rev-vdW-DF2 calculations in CP2K gave the work function and surface energy listed here for 15 films that contain nitrogen.

```
crystal         crystal structure    film  work function (eV)  surface energy (J/m²)
HfTiN2(110)                P4/mmm   8.8 Å                2.55                    1.8
Ba2N(11-20)                  R-3m   9.9 Å                2.10                    0.4
WN(10-10)                wurtzite   7.6 Å                4.62                    1.7
ScN(001)                rock salt  13.6 Å                3.82                    1.5
ZrN(001)                rock salt  11.4 Å                2.55                    1.8
Zr2N(001)                  rutile   6.6 Å                3.26                    2.4
MoN(11-20)                WC type   7.1 Å                4.39                    2.4
ZrHfN2(001)              I4_1/amd   9.1 Å                2.50                    1.9
ZrTi2N3(010)                 Immm   8.8 Å                2.91                    1.7
InBSbN(11-20)                P3m1   5.4 Å                4.69                    0.5
AlGa2As2N(100)              I-4m2   5.7 Å                4.84                    0.8
HfN(11-20)               wurtzite   6.9 Å                3.87                    1.4
Hf2CN(110)                 P4/mmm   6.8 Å                3.15                    2.0
YSc2In2N5(100)               C2/m   9.5 Å                5.31                    2.3
Zr2HfN3(001)               I4/mmm  13.7 Å                2.33                    1.9
```

Across these crystals, surface energy and work function do not follow each other in any clear way.